**Crystals that contain iodine: density and bulk modulus**

The following density and bulk modulus values were obtained from unnamed-code calculations with PBE+D3(BJ). The set comprised 10 crystals that contain iodine.

| crystal | density (g/cm³) | bulk modulus (GPa) |
|---|---|---|
| AgBiPI (R3m) | 7.571 | 51.98 |
| InCuI4 (P2/m) | 5.866 | 20.64 |
| Y2GeI2 (C2/m) | 5.285 | 26.68 |
| LaIO (P4/nmm) | 6.064 | 32.17 |
| La3YI4O4 (I4mm) | 5.913 | 32.93 |
| LaYGeI2 (P2/m) | 5.402 | 25.79 |
| ZrHfI8 (P2) | 5.366 | 11.39 |
| KYI2F2 (R3m) | 4.278 | 22.86 |
| WPI (P6_3mc) | 9.478 | 76.42 |
| AgBiSbI (R3m) | 7.774 | 36.26 |

A higher bulk modulus mostly went together with a higher density. The trend did not hold for Y2GeI2 compared with InCuI4. Although Y2GeI2 had the higher bulk modulus (26.68 GPa versus 20.64 GPa), its density (5.285 g/cm³) was lower than that of InCuI4 (5.866 g/cm³). The upper end of the bulk modulus range was 76.42 GPa, for WPI. The lower end was 11.39 GPa, for ZrHfI8.